## Table: work function and density of states near the Fermi level of films that contain silver

For 11 films that contain silver, the table lists work function and density of states near the Fermi level. These are calculated values, obtained with PBEsol in VASP. The structures had already been relaxed with PBE before any of these calculations.

```
crystal          crystal structure                     film  work function (eV)  DOS within 0.2 eV of the Fermi level (states/eV per atom)
Ag3Pd(100)                       –  10 Å, Pd at the surface               4.624                                                      0.293
Ag3Au2(0001)                     –  12 Å, Au at the surface               5.119                                                      0.296
Cd2AgAu(111)                     –   7 Å, Cd at the surface               4.277                                                      0.326
Cd2Ag15Pd3(100)                  –  10 Å, Cd at the surface               4.276                                                      0.348
Li2Ag(11-20)                   R3m                    4.4 Å               2.878                                                      0.464
CoAgAs4(010)                P2_1/c                    9.0 Å               4.656                                                      0.467
Sc3Zn2Ag4(001)                   –  14 Å, Zn at the surface               4.543                                                      0.752
Sc3Cu2Ag4(001)                   –  14 Å, Cu at the surface               4.686                                                      0.776
ScAg2(100)                       –   7 Å, Ag at the surface               3.672                                                      0.806
Ti4Ag(10-10)                     –  13 Å, Ag at the surface               4.415                                                      1.069
CoAg(11-20)                   R-3m                    9.5 Å               4.304                                                      1.191
```

The density of states near the Fermi level and the work function seem to vary quite independently of each other in these crystals. Of all the crystals here, CoAg(11-20) has the highest density of states near the Fermi level (1.191 states/eV per atom) and Ag3Pd(100) the lowest (0.293 states/eV per atom). Compare Li2Ag(11-20) and CoAgAs4(010): nearly equal in density of states near the Fermi level (0.464 states/eV per atom, 0.467 states/eV per atom), yet clearly apart in work function (2.878 eV, 4.656 eV).